The following 12 films with (10-10) faces were calculated with PBEsol in VASP. The table gives their density of states near the Fermi level, mean nearest-neighbour distance and surface energy.

```
crystal	crystal structure	film	DOS within 0.2 eV of the Fermi level (states/eV per atom)	mean nearest-neighbour distance (Å)	surface energy (J/m²)
Ag(10-10)	P6_3/mmc	4.9 Å	0.26	2.7956	1.023
PtBi(10-10)	NiAs type	3.8 Å	0.87	2.7669	0.697
HfAl2(10-10)	P6_3/mmc	9.0 Å	0.49	2.7047	1.867
NiTe2(10-10)	CdI2 type	13.3 Å	0.54	2.5095	0.620
AlIn2P3(10-10)	P-3m1	9.8 Å	0.28	2.5057	0.753
Pt2Ge(10-10)	P-62m	11.8 Å	0.31	2.4756	1.580
Ni(10-10)	hcp	8.5 Å	1.81	2.3988	2.331
VP(10-10)	NiAs type	8.0 Å	0.88	2.3210	1.906
Zr2HfCN2(10-10)	P-3m1	8.4 Å	0.34	2.1372	2.953
ZrTaC2(10-10)	R-3m	3.7 Å	0.35	2.1262	3.112
ZrVN2(10-10)	R-3m	5.4 Å	0.49	2.0020	2.347
ZrV2N3(10-10)	P-3m1	5.2 Å	0.50	1.9013	2.260
```

At 3.112 J/m², the surface energy of ZrTaC2(10-10) is the highest in the set. The surface energy of NiTe2(10-10), 0.620 J/m², is the lowest. The mean nearest-neighbour distance mostly decreases as the surface energy increases, with some exceptions. One exception is Ag(10-10) compared with NiTe2(10-10). Its surface energy of 1.023 J/m² exceeds the 0.620 J/m² of NiTe2(10-10), while its mean nearest-neighbour distance of 2.7956 Å is larger than the 2.5095 Å of NiTe2(10-10). The 4 crystals that contain zirconium have a mean surface energy of 2.668 J/m², against 1.347 J/m² for the others.